Here are the effective electron mass, Debye temperature and bulk modulus for 13 crystals that contain rubidium. All values were calculated with PBEsol, using VASP 6.6.1.

| crystal | electron mass (mₑ) | elastic Debye temperature (K) | bulk modulus (GPa) |
|---|---|---|---|
| Rb2KNb3O9 (P3m1) | 0.785 | 381.71 | 114.30 |
| RbLuF4 (R-3m) | 0.493 | 296.76 | 60.34 |
| RbKCu2O4 (Amm2) | 1.299 | 266.35 | 38.12 |
| RbNa3Li4O4 (Pm) | 0.431 | 403.84 | 32.30 |
| Rb3NbO8 (I-42m) | 1.989 | 249.57 | 32.29 |
| RbF (rock salt) | 0.465 | 228.47 | 29.54 |
| Rb2Mg2SbP (P4mm) | 0.167 | 231.18 | 24.09 |
| Rb2NaAuO (P4/mmm) | 0.333 | 176.49 | 21.63 |
| RbHSO4 (P2_1/c) | 0.515 | 212.67 | 15.36 |
| CsRbS3 (Cmc2_1) | 0.673 | 162.35 | 15.30 |
| Rb6Te2Se (Immm) | 0.297 | 124.06 | 13.52 |
| Rb2PtCl4 (P4/mmm) | 0.951 | 147.73 | 12.85 |
| RbI (rock salt) | 0.326 | 110.03 | 11.07 |

On the whole, the bulk modulus tends to be higher where the Debye temperature is higher. This does not hold for RbNa3Li4O4 and RbLuF4. Although RbNa3Li4O4 has a higher Debye temperature, 403.84 K against 296.76 K, its bulk modulus of 32.30 GPa is lower than the 60.34 GPa of RbLuF4. The lowest bulk modulus belongs to RbI, at 11.07 GPa. The highest belongs to Rb2KNb3O9, at 114.30 GPa.